## Crystals of three elements: band gaps

For 11 crystals of three elements, the band gaps are given in the following table. The values were obtained from calculations with r2SCAN in GPAW. The structures were not relaxed in these calculations. They had already been relaxed with r2SCAN+D3(BJ). The mean atomic mass is not calculated in the same way as the other columns. It is obtained from the formula alone.

| crystal | mean atomic mass (u) | band gap (eV) |
|---|---|---|
| MgGeO3 (P4mm) | 29 | 2.211 |
| Ga3In5Te8 (P3m1) | 113 | 0.570 |
| GaInS2 (C2/m) | 62 | 1.567 |
| Hg2SO4 (P2/c) | 71 | 2.370 |
| VSn3Se8 (P-3m1) | 87 | 0.000 |
| AlB3N4 (Imm2) | 14 | 3.538 |
| MoSeS (Pm) | 69 | 0.828 |
| PtWTe4 (P2_1/m) | 148 | 0.000 |
| ReMoS4 (Pm) | 68 | 0.000 |
| Al2TeSe (P3m1) | 65 | 1.350 |
| GeSnSe4 (P-3m1) | 85 | 0.259 |

In general, the mean atomic mass tends to be lower where the band gap is larger. This is a tendency, not a strict rule. An exception to this tendency is formed by Ga3In5Te8 and ReMoS4. The band gap of Ga3In5Te8 is larger (0.570 eV against 0.000 eV), yet its mean atomic mass (113 u) is higher than that of ReMoS4 (68 u).